### Mean nearest-neighbour distance and surface energy of films with (10-10) faces

Calculated values of the mean nearest-neighbour distance and surface energy for 9 films with (10-10) faces are summarized below. The calculations used SevenNet-l3i5 as implemented in SevenNet.

| crystal | crystal structure | film | mean nearest-neighbour distance (Å) | surface energy (J/m²) |
|---|---|---|---|---|
| Hf2TaC3(10-10) | P-3m1 | 8.3 Å | 2.165 | 3.4 |
| Cu(10-10) | hcp | 6.6 Å | 2.495 | 1.4 |
| MgO(10-10) | wurtzite | 5.7 Å | 1.912 | 1.2 |
| Ru(10-10) | hcp | 7.0 Å | 2.678 | 3.0 |
| Lu(10-10) | hcp | 18.2 Å | 3.404 | 0.7 |
| CsIBr2(10-10) | R-3m | 7.4 Å | 2.975 | 0.0 |
| CoNi(10-10) | R-3m | 5.6 Å | 2.402 | 2.6 |
| YGaPt(10-10) | P-62m | 12.6 Å | 2.762 | 1.1 |
| RhBi(10-10) | NiAs type | 3.6 Å | 2.775 | 0.7 |

A larger mean nearest-neighbour distance is mostly accompanied by a lower surface energy in this set, though not in every case. Ru(10-10) runs against this trend. Its mean nearest-neighbour distance is larger than that of MgO(10-10) (2.678 Å against 1.912 Å), yet its surface energy is higher (3.0 J/m² against 1.2 J/m²). Among these crystals, Lu(10-10) has the largest mean nearest-neighbour distance, 3.404 Å, and MgO(10-10) the smallest, 1.912 Å.